### Computed formation energy and volume per atom for a set of crystals of two elements

This table summarises the formation energy and volume per atom of 10 crystals of two elements. Each value comes from an r2SCAN calculation run in the unnamed code.

```
crystal	structure	formation energy (eV/atom)	volume per atom (Å³)
SiSn	C2/c	0.2134	24.574
VCu3	Pmmn	0.1516	11.899
Zn3Al	Cu3Au type	0.0442	14.856
W4Mo	R-3m	-0.0021	15.849
FePd	R-3m	-0.0331	13.758
BaZn	CsCl type	-0.1555	33.964
V3Pd2	I4/mmm	-0.2260	13.895
TiSi	rock salt	-0.4646	16.471
AgCl	rock salt	-0.6434	21.312
Zr3O2	R-3c	-2.2986	14.376
```

Sorting by formation energy does not bring the volume per atom into any recognisable order. Of the crystals listed, BaZn has the largest volume per atom (33.964 Å³) and VCu3 the smallest (11.899 Å³).